# Calculated density of states near the Fermi level and volume per atom of crystals that contain copper

For 9 crystals that contain copper, we calculated the density of states near the Fermi level and volume per atom with SCAN, using VASP. The results are collected in the table below.

```
crystal               DOS within 0.2 eV of the Fermi level (states/eV per atom)  volume per atom (Å³)
CuRh2 (I4/mmm)                                                            1.275                  12.9
Al4Cu (I4/mmm)                                                            0.326                  14.8
CaCu5 (P6/mmm)                                                            0.405                  14.5
Al3NiCuRu (P3m1)                                                          0.486                  12.4
InCuSn (P4mm)                                                             0.382                  20.6
CuAg2 (I4/mmm)                                                            0.273                  15.2
NiCuRh (I4mm)                                                             0.866                  11.9
CuPd (CsCl type)                                                          0.901                  13.0
Cu2Pt (antifluorite)                                                      0.387                  15.3
```

As a rule, the density of states near the Fermi level tends to be lower where the volume per atom is larger. Compare CuRh2 and NiCuRh: CuRh2 has a larger volume per atom, 12.9 Å³ against 11.9 Å³, and still its density of states near the Fermi level of 1.275 states/eV per atom is higher than the 0.866 states/eV per atom of NiCuRh. InCuSn and CuAg2 are another exception. InCuSn has the larger volume per atom (20.6 Å³ against 15.2 Å³), yet its density of states near the Fermi level is higher than that of CuAg2 (0.382 states/eV per atom against 0.273 states/eV per atom). Of all entries, InCuSn has the largest volume per atom (20.6 Å³), while NiCuRh has the smallest (11.9 Å³).